Results for crystals of the CsCl type that contain platinum: formation energy, volume per atom and density

The 9 crystals of the CsCl type that contain platinum in the table below were calculated with SevenNet-l3i5 in SevenNet 0.13.0, and for each we give the formation energy, volume per atom and density.

| crystal | formation energy (eV/atom) | volume per atom (Å³) | density (g/cm³) |
|---|---|---|---|
| ScPt | -1.243 | 18.1 | 11.03 |
| AlPt | -0.953 | 14.8 | 12.49 |
| TiPt | -0.849 | 16.1 | 12.55 |
| LiPt | -0.542 | 12.7 | 13.24 |
| MnPt | -0.386 | 15.3 | 13.57 |
| FePt | -0.172 | 14.4 | 14.48 |
| NiPt | -0.034 | 13.4 | 15.77 |
| CoPt | -0.003 | 13.6 | 15.50 |
| PdPt | 0.061 | 15.7 | 15.90 |

Of all the entries, PdPt reaches the highest formation energy (0.061 eV/atom), while ScPt has the lowest formation energy (-1.243 eV/atom). As a rule, though not a strict one, the formation energy increases along with the density. Compare NiPt and CoPt. NiPt has the higher density, 15.77 g/cm³ against 15.50 g/cm³, yet the formation energy of NiPt, at -0.034 eV/atom, is lower than the -0.003 eV/atom of CoPt.